# The band gap and volume per atom of crystals of space group Ima2 that contain sulfur

The table lists the band gap and volume per atom of 10 crystals of space group Ima2 that contain sulfur, calculated with PBEsol in VASP. Unlike the other columns, the mean atomic mass comes directly from the formula, not from the calculations.

```
crystal  band gap (eV)  mean atomic mass (u)  volume per atom (Å³)
Pb2TeS           0.000                   144                 28.94
In2TeS           0.000                    97                 27.72
CdHgSeS          0.000                   106                 26.85
CdHgS2           0.146                    94                 25.16
Hg2TeS           0.000                   140                 24.50
Sn2SeS3          0.674                    69                 23.94
Ga2TeS           0.000                    75                 23.40
Lu2SO2           2.204                    83                 16.10
NbAgSO2          1.073                    53                 14.97
GaBSO2           1.571                    29                 13.35
```

With 28.94 Å³, Pb2TeS shows the largest volume per atom. GaBSO2 shows the smallest, with 13.35 Å³. Crystals with a larger volume per atom tend to have a higher mean atomic mass as well. Compared with Hg2TeS, In2TeS has a larger volume per atom, 27.72 Å³ against 24.50 Å³, and nevertheless a lower mean atomic mass, 97 u against 140 u. The 3 crystals that contain oxygen have a mean volume per atom of 14.81 Å³, the others one of 25.79 Å³.